# Computed formation energy, Young's modulus and minimum optical phonon frequency for crystals of three elements

This table brings together 14 crystals of three elements and their formation energy, Young's modulus and minimum optical phonon frequency. The numbers come from PBEsol calculations run in SIESTA 5.4.2. We did not calculate the mean atomic mass. It is simply worked out from the chemical formula.

```
crystal     structure  mean atomic mass (u)  formation energy (eV/atom)  Young's modulus (GPa)  min. optical phonon at Γ (cm⁻¹)
BaSrF4           R-3m                  50.2                      -4.123                     79                             80.8
LuYO3            P3m1                  62.4                      -3.669                    134                            120.6
ScInO3            R32                  41.6                      -2.745                    179                            154.3
ZrHfN2         P4/mmm                  74.4                      -2.190                    417                            181.1
Y3Sc2N5          R-3m                  42.7                      -2.183                    324                             97.0
Ba2PBr           R-3m                  96.4                      -1.790                     44                             70.8
Mg3BN3         P4/mmm                  18.0                      -1.028                    139                            149.7
MgNi4S6           R-3                  41.0                      -0.555                    102                            125.3
Al2CuRu        P4/mmm                  54.6                      -0.478                    232                            147.7
KInSn    half-Heusler                  90.9                      -0.124                     37                            118.2
NiAuSn8          C222                 120.5                      -0.098                     69                             41.7
TiCoCu2          Pmmm                  58.5                      -0.033                    151                             98.8
LiCuAg           Imma                  59.5                       0.013                     94                             47.0
NiCu2Ag         I-4m2                  73.4                       0.163                    137                            146.7
```

Looking down the Young's modulus column, the largest value belongs to ZrHfN2 (417 GPa) and the smallest to KInSn (37 GPa). If you sort the crystals by Young's modulus, the minimum optical phonon frequency generally climbs along with it, if not at every single step. Y3Sc2N5 goes against this: its Young's modulus is higher than that of NiCu2Ag (324 GPa against 137 GPa), yet its minimum optical phonon frequency is lower (97.0 cm⁻¹ against 146.7 cm⁻¹). On average, the Young's modulus is 293 GPa for the 3 crystals that contain nitrogen and 114 GPa for the rest.